## Elemental crystals compared by Fermi velocity and density of states near the Fermi level

This table summarises the Fermi velocity and density of states near the Fermi level of 9 elemental crystals. The values are not measured but were calculated with AM05 in VASP. Relaxation of the crystal structures was carried out in advance with PBE.

```
crystal,structure,mean Fermi velocity (×10⁵ m/s),DOS within 0.2 eV of the Fermi level (states/eV per atom)
Ag,hcp,13.123,0.3
In,fcc,14.557,0.4
In,bcc,14.690,0.5
Sn,Imma,12.457,0.5
Sn,I4/mmm,15.026,0.5
Co,hcp,3.333,0.9
Ru,fcc,6.637,1.1
Nb,bcc,5.556,1.5
Pd,fcc,2.809,2.3
```

In general, the density of states near the Fermi level decreases as the Fermi velocity increases, although the correspondence is not strict. Sn (I4/mmm) departs from this tendency. Its Fermi velocity is higher than that of Ag (15.026 ×10⁵ m/s against 13.123 ×10⁵ m/s), yet its density of states near the Fermi level is higher (0.5 states/eV per atom against 0.3 states/eV per atom).